## The density of states near the Fermi level, lattice parameter c and mean nearest-neighbour distance of crystals of space group R-3m that contain oxygen

The table below lists the density of states near the Fermi level, lattice parameter c and mean nearest-neighbour distance of 7 crystals of space group R-3m that contain oxygen, as calculated with r2SCAN+rVV10 in the unnamed plane-wave code.

```
crystal	DOS within 0.2 eV of the Fermi level (states/eV per atom)	c (Å)	mean nearest-neighbour distance (Å)
MoGeO2	0.3	20.6908	2.10
PdRuO2	0.8	19.2976	2.02
PdIrO2	0.2	17.7529	2.01
PdRhO2	0.1	18.0842	2.00
NiAgO2	0.4	18.3098	1.98
CoPtO2	0.1	17.7603	1.92
CoPdO2	0.1	17.7263	1.91
```

There is a tendency for density of states near the Fermi level and lattice parameter c to go together: a higher density of states near the Fermi level generally comes with a larger lattice parameter c. Not every pair fits, however. For PdIrO2 and PdRhO2 the density of states near the Fermi level is 0.2 states/eV per atom and 0.1 states/eV per atom, and the lattice parameter c is 17.7529 Å and 18.0842 Å, so the higher density of states near the Fermi level here goes with the smaller lattice parameter c.